This exercise uses calculated data for 8 crystals that contain tin. The table gives band gap and effective electron mass, obtained with LDA in SIESTA. All crystal structures had been optimized with r2SCAN before the calculations. One column is not a calculated result. The mean atomic mass follows from the formula of each crystal.

```
crystal             band gap (eV)  mean atomic mass (u)  electron mass (mₑ)
HfSiGeSnO8 (I-4m2)          0.734                    44                 0.2
Ge3Sn3N8 (P-6)              0.772                    49                 0.2
SnC (P6_3mc)                1.139                    65                 0.1
ScTaSn2O6 (P4/mmm)          1.542                    56                 0.2
Si5SnC6 (R3)                2.281                    28                 0.4
CsTlSnCl6 (F-43m)           2.287                    74                 0.5
TiSnO4 (Pnc2)               2.833                    38                 1.2
Zn2SnF6 (P-62m)             2.842                    40                 0.5
```

Next we compare the band gap with the effective electron mass. Crystals with a larger band gap mostly have a larger effective electron mass as well. An example against the trend is SnC compared with HfSiGeSnO8. With 1.139 eV against 0.734 eV, SnC has the larger band gap. Its effective electron mass, however, is smaller: 0.1 mₑ against 0.2 mₑ.

Take TiSnO4 (band gap 2.833 eV) and Zn2SnF6 (band gap 2.842 eV). These values are close. The effective electron masses, 1.2 mₑ and 0.5 mₑ, are not. Look at the column for the band gap. Its largest entry, 2.842 eV, is that of Zn2SnF6. Its smallest entry, 0.734 eV, is that of HfSiGeSnO8.

The band gaps here come from LDA. Such band gaps are usually smaller than measured ones. These results do not show which crystals can actually be made. Some of the crystals are known only from calculations.